The effective hole mass and elastic constant C12 of crystals that contain germanium as calculated

For 7 crystals that contain germanium, the following table gives the effective hole mass and elastic constant C12. These values come from calculations with optB88-vdW, carried out in CP2K.

```
crystal        structure  hole mass (mₑ)  C12 (GPa)
TiPdGe      half-Heusler           0.876      112.6
HfGeN2              R-3m           0.274       79.7
ZnGeP2             I-42d           0.171       49.3
SiGe         zinc blende           0.139       42.8
SiGe                R-3m           0.077       35.0
GeSb2Te2S2           R3m           0.288       27.9
Ge3I4Br2           P-3m1           1.560       13.2
```

The elastic constant C12 ranges from 13.2 GPa for Ge3I4Br2 up to 112.6 GPa for TiPdGe, so these two crystals mark the lowest and the highest elastic constant C12 in the table. The elastic constant C12 does not appear to follow the effective hole mass in any clear way for these crystals.